## Crystals that contain indium and their calculated density and formation energy

The following table gives calculated values of density and formation energy for 10 crystals that contain indium. The calculations were carried out in the unnamed code at the PBE level. The column giving the mean atomic mass is determined by the formula of each crystal rather than by the calculations.

```
crystal      structure  density (g/cm³)  mean atomic mass (u)  formation energy (eV/atom)
In8AuSb           C222              7.5                 123.7                       −0.05
ScInCdO4           R3m              5.6                  48.0                       −2.05
GaIn5N6             Cm              6.6                  60.7                        0.05
InCuSe2          I-42d              5.5                  84.1                       −0.44
AlIn5Sb4As2         Pm              5.2                 103.2                       −0.16
In4SbAs2P         Aem2              5.2                  95.2                       −0.19
Sc3In2N5          R-3m              6.0                  43.5                       −0.97
Al2GaIn3P6          P1              3.9                  54.5                       −0.39
Ga2In2AsP3        Pmm2              4.6                  67.1                       −0.30
Y2Sc3In3N8        Cmm2              6.2                  48.1                       −0.96
```

The density of In8AuSb, 7.5 g/cm³, is the highest in the set, whereas that of Al2GaIn3P6, 3.9 g/cm³, is the lowest. No evident connection between the density and the formation energy can be read from the table. The mean density amounts to 4.6 g/cm³ among the 3 crystals that contain phosphorus and to 6.1 g/cm³ among the remaining ones.